# Crystals of two elements: onset of strong absorption and mean nearest-neighbour distance

The 12 crystals of two elements in this table are compared by onset of strong absorption and mean nearest-neighbour distance. The calculations used PBEsol and were run in VASP 6.6.1.

```
crystal     structure  onset of absorption above 10 per μm (eV)  mean nearest-neighbour distance (Å)
BeO          P4_2/mnm                                       7.8                                1.618
SiO2           P3_221                                       7.5                                1.621
KO           P4_2/mnm                                       5.2                                2.035
ScN       zinc blende                                       2.6                                2.099
Ga2S3              Cc                                       3.2                                2.246
In2S3              Cc                                       2.7                                2.457
In3Fe        P4_2/mnm                                       0.6                                2.593
Al2Te3         I4_1md                                       2.7                                2.606
MgSe        rock salt                                       3.6                                2.724
Mg2Si    antifluorite                                       1.9                                2.739
Y2Se3           P-3m1                                       2.1                                2.822
CdTe           P3_121                                       2.1                                2.836
```

Of the crystals listed, BeO has the highest onset of strong absorption, 7.8 eV, and In3Fe has the lowest, 0.6 eV. Sorted by mean nearest-neighbour distance, the crystals fall roughly into the reverse order by onset of strong absorption. A larger mean nearest-neighbour distance usually comes with a lower onset of strong absorption. Compare MgSe (mean nearest-neighbour distance 2.724 Å, onset of strong absorption 3.6 eV) with ScN (mean nearest-neighbour distance 2.099 Å, onset of strong absorption 2.6 eV). The mean nearest-neighbour distance is larger for MgSe, but the onset of strong absorption is higher, contrary to the tendency. Likewise, Y2Se3 has a larger mean nearest-neighbour distance than In3Fe (2.822 Å versus 2.593 Å), while the onset of strong absorption of Y2Se3 is higher (2.1 eV versus 0.6 eV). Of the crystals in the table, 3 contain oxygen. Their mean onset of strong absorption is 6.8 eV, against 2.4 eV for the remaining crystals.